The following table holds calculated values. It gives the volume per atom and density for 7 crystals of space group P6_3/m that contain nitrogen. The calculations used LDA in SIESTA. The formula of each crystal gives its mean atomic mass. No calculation is involved in that value.

| crystal | mean atomic mass (u) | volume per atom (Å³) | density (g/cm³) |
|---|---|---|---|
| Ba3FeN3 | 72.8 | 20.802 | 5.814 |
| FePb3N3 | 102.8 | 17.887 | 9.542 |
| Sr3FeN3 | 51.5 | 17.738 | 4.824 |
| Ca3FeN3 | 31.2 | 14.813 | 3.493 |
| Ge3N4 | 39.1 | 12.325 | 5.272 |
| Si3N4 | 20.0 | 10.303 | 3.230 |
| SiN2O7 | 16.8 | 9.457 | 2.952 |

The highest density belongs to FePb3N3. The lowest density belongs to SiN2O7. Crystals with a higher mean atomic mass mostly have a higher density as well. Compare Sr3FeN3 with Ge3N4. The mean atomic mass is higher for Sr3FeN3 (51.5 u against 39.1 u). The density is lower for Sr3FeN3 (4.824 g/cm³ against 5.272 g/cm³). This runs against the tendency. For Sr3FeN3, the volume per atom is 17.738 Å³. For Ge3N4, it is 12.325 Å³. This gap in volume makes Sr3FeN3 less dense, even with its heavier atoms. Density is simply mean atomic mass over volume per atom.